# Calculated density, formation energy and mean nearest-neighbour distance in crystals of space group I-4m2 that contain nitrogen

Here 13 crystals of space group I-4m2 that contain nitrogen are listed with density, formation energy and mean nearest-neighbour distance. These values were calculated in VASP 6.6.1 with PBEsol. The mean atomic mass is taken from the formula, not from the calculations.

<table>
<tr><th>crystal</th><th>density (g/cm³)</th><th>mean atomic mass (u)</th><th>formation energy (eV/atom)</th><th>mean nearest-neighbour distance (Å)</th></tr>
<tr><td>Au4IN</td><td>13.45</td><td>154.80</td><td>0.5178</td><td>2.22</td></tr>
<tr><td>LiTa2InN4</td><td>10.62</td><td>67.46</td><td>-0.7130</td><td>2.18</td></tr>
<tr><td>Hf2Ti2CN</td><td>9.32</td><td>79.79</td><td>-1.0191</td><td>2.15</td></tr>
<tr><td>Nb4CN2</td><td>8.21</td><td>58.81</td><td>-1.0042</td><td>2.15</td></tr>
<tr><td>Ga2InSb2N</td><td>6.08</td><td>85.30</td><td>0.1944</td><td>2.41</td></tr>
<tr><td>GaIn4As4N</td><td>5.81</td><td>84.27</td><td>-0.0776</td><td>2.46</td></tr>
<tr><td>Ga3B2N5</td><td>5.60</td><td>30.08</td><td>-0.6150</td><td>1.75</td></tr>
<tr><td>Ga3PN2</td><td>5.34</td><td>44.69</td><td>-0.3538</td><td>2.04</td></tr>
<tr><td>B7Sb2N5</td><td>5.01</td><td>27.80</td><td>-0.2450</td><td>1.72</td></tr>
<tr><td>YSc2BN4</td><td>4.54</td><td>30.71</td><td>-0.9584</td><td>1.90</td></tr>
<tr><td>B7As2N5</td><td>4.52</td><td>21.11</td><td>-0.4244</td><td>1.68</td></tr>
<tr><td>Sc3Ti2N3O4</td><td>4.17</td><td>28.05</td><td>-2.3047</td><td>1.97</td></tr>
<tr><td>B7P2N5</td><td>3.36</td><td>14.83</td><td>-0.7036</td><td>1.65</td></tr>
</table>

In most pairs of crystals, the one with the larger mean nearest-neighbour distance also has the higher mean atomic mass. One exception is GaIn4As4N. Its mean nearest-neighbour distance of 2.46 Å exceeds the 2.22 Å of Au4IN. Its mean atomic mass, 84.27 u, is nevertheless lower than the 154.80 u of Au4IN. One element moves down its group in B7P2N5 1.65 Å, B7As2N5 1.68 Å, B7Sb2N5 1.72 Å. The mean nearest-neighbour distance climbs at every step.